Values of density and volume per atom are given for 9 crystals that contain oxygen. They were obtained from PET-OMat-S calculations run in UPET.

| crystal | structure | density (g/cm³) | volume per atom (Å³) |
|---|---|---|---|
| Hf3WO8 | P2/m | 9.3 | 12.64 |
| Ba2FePbO6 | Fm-3m | 7.2 | 14.70 |
| HfSnPb2O6 | Pmm2 | 9.3 | 14.42 |
| Li2NbAsO6 | R-3 | 4.6 | 9.98 |
| Sr6ZnRu2O12 | C2/m | 5.4 | 14.32 |
| MgNiO2 | C2/m | 5.0 | 9.52 |
| RbOs2O6 | Fd-3m | 6.9 | 14.97 |
| Sr2MnWO6 | Fm-3m | 6.2 | 13.57 |
| TiMn2SnO6 | R3 | 5.2 | 11.94 |

No crystal in the table exceeds RbOs2O6 in volume per atom (14.97 Å³), and none falls below MgNiO2 (9.52 Å³). A larger volume per atom mostly goes with a higher density in these crystals. A deviation: RbOs2O6 has volume per atom 14.97 Å³ and density 6.9 g/cm³, while Hf3WO8 has volume per atom 12.64 Å³ and density 9.3 g/cm³. Although the volume per atom of RbOs2O6 is larger, its density is lower. The density follows from two quantities, the mean atomic mass and the volume per atom, as their quotient. If these are given in u and Å³, the quotient times 1.6605 is the density in g/cm³. HfSnPb2O6 (volume per atom 14.42 Å³) and Sr6ZnRu2O12 (volume per atom 14.32 Å³) are nearly equal in volume per atom but not in density, which is 9.3 g/cm³ for HfSnPb2O6 and 5.4 g/cm³ for Sr6ZnRu2O12.